Below are net spin moment per atom, formation energy and volume per atom of 8 crystals that contain palladium. None of the values is measured. They were computed in VASP with PBE. Unlike the other columns, the mean atomic mass is taken from the formula.

| crystal | structure | mean atomic mass (u) | net moment per atom (μB) | formation energy (eV/atom) | volume per atom (Å³) |
|---|---|---|---|---|---|
| Ca3Ni2Pd2Bi8 | Pbam | 141.5 | 0.000 | -0.42 | 25.8 |
| Tl2CoPd5B2 | P4/mbm | 102.1 | 0.000 | 0.13 | 15.1 |
| La3Zn4Ni2Pd2 | Immm | 91.7 | 0.000 | -0.52 | 20.0 |
| Ga4Fe3Pd7 | R3 | 85.1 | 0.710 | -0.34 | 14.8 |
| Zr6NiPd6Si16 | Fm-3m | 58.4 | 0.000 | -0.40 | 15.7 |
| Ni3Pd | R-3m | 70.6 | 0.587 | 0.07 | 12.2 |
| NbV2Ni4Pd5 | Pmmn | 80.1 | 0.038 | -0.22 | 13.6 |
| CoNi3PdPt3 | Pmm2 | 115.8 | 0.696 | -0.06 | 13.4 |

Sorting by net spin moment per atom roughly reverses the order by volume per atom. The crystals with a larger net spin moment per atom mostly show a smaller volume per atom. Compare Ga4Fe3Pd7 with Ni3Pd. The net spin moment per atom of Ga4Fe3Pd7 is larger, at 0.710 μB against 0.587 μB. The volume per atom of Ga4Fe3Pd7 is larger, at 14.8 Å³ against 12.2 Å³. This breaks the trend.